## Formation energies for crystals that contain hafnium

For 17 crystals that contain hafnium I ran PBE calculations in GPAW. The table gives the resulting formation energies. Unlike the other columns, the mean atomic mass needs no calculation. The formula gives it.

| crystal | formation energy (eV/atom) | mean atomic mass (u) |
|---|---|---|
| Zr2HfCN2 (Immm) | -1.530 | 66.83 |
| Ba2HfPbO6 (P4/mmm) | -2.482 | 75.63 |
| HfSi2SnS8 (Pmmm) | -0.492 | 50.82 |
| Hf4N3 (I4/mmm) | -1.450 | 108.00 |
| HfTiTe4 (P-4m2) | -0.409 | 122.79 |
| Zr2HfN3 (Pmmn) | -1.738 | 67.16 |
| BaHfAl4Au4 (P4mm) | -0.464 | 121.16 |
| Hf8AlGa3 (P422) | -0.359 | 138.67 |
| Mg14HfSn (Amm2) | -0.005 | 39.84 |
| ScHf3Al2Ga2 (C2/m) | -0.380 | 96.73 |
| Zr2Hf3TiN6 (Cm) | -1.699 | 70.82 |
| Ba2ZrHfSe6 (P-3m1) | -1.616 | 101.82 |
| HfNbO4 (I4_1md) | -2.929 | 55.90 |
| HfMo2N3 (Cm) | -0.733 | 68.74 |
| HfTi3Si2Ge2 (Fmmm) | -0.454 | 65.44 |
| HfNiSi2 (P4/mmm) | -0.424 | 73.34 |
| HfTa3N4 (P4/mmm) | -1.043 | 97.17 |

Sorting by mean atomic mass gives no clear order in the formation energy. Averaged over the 3 crystals that contain aluminium, the formation energy is -0.401 eV/atom. For the others it is -1.215 eV/atom.

Some of these crystals exist only on paper. Whether all of them can be made is not something these calculations show.